Crystals that contain tellurium: density and mean nearest-neighbour distance

Calculations with PET-OMat-S in UPET gave the density and mean nearest-neighbour distance shown here. The table contains 16 crystals that contain tellurium. The column with the mean atomic mass comes from the formula alone.

| crystal | density (g/cm³) | mean atomic mass (u) | mean nearest-neighbour distance (Å) |
|---|---|---|---|
| CdTe (wurtzite) | 5.5 | 120 | 2.87 |
| Sn2Pb3Te3Se2 (Imm2) | 7.2 | 140 | 3.11 |
| AsTe (rock salt) | 6.5 | 101 | 2.96 |
| RuTeS (Cm) | 7.0 | 87 | 2.43 |
| Pb5Te4S (I4/mmm) | 7.7 | 158 | 3.15 |
| Hg4TeSeS2 (P-4m2) | 7.4 | 134 | 2.67 |
| Mg3Te2S (P-3m1) | 4.2 | 60 | 2.84 |
| MgZn3Te4 (P3m1) | 4.9 | 91 | 2.69 |
| TeSe (P4/mmm) | 6.2 | 103 | 2.98 |
| InAgTeS (P1) | 5.3 | 96 | 2.60 |
| Pb3Te2S (I4/mmm) | 7.7 | 151 | 3.08 |
| Mg2Zn2HgTe5 (R3m) | 5.1 | 102 | 2.74 |
| Cu3SbTe3S (Cm) | 5.8 | 91 | 2.43 |
| CdSn2Te3 (P-3m1) | 6.4 | 122 | 3.14 |
| ScSnSbTe4 (F222) | 5.8 | 114 | 2.98 |
| Pd4Te7S (R3) | 7.7 | 113 | 2.69 |

- Hg4TeSeS2 and MgZn3Te4 agree closely in mean nearest-neighbour distance, with 2.67 Å and 2.69 Å. They differ clearly in mean atomic mass, with 134 u and 91 u.
- The mean nearest-neighbour distance and the mean atomic mass tend to rise together. Where the mean nearest-neighbour distance is larger, the mean atomic mass is mostly higher too.
- AsTe and Hg4TeSeS2 form an exception. The mean nearest-neighbour distance of AsTe is 2.96 Å, against 2.67 Å for Hg4TeSeS2. The mean atomic mass of AsTe is 101 u, which is lower than the 134 u of Hg4TeSeS2.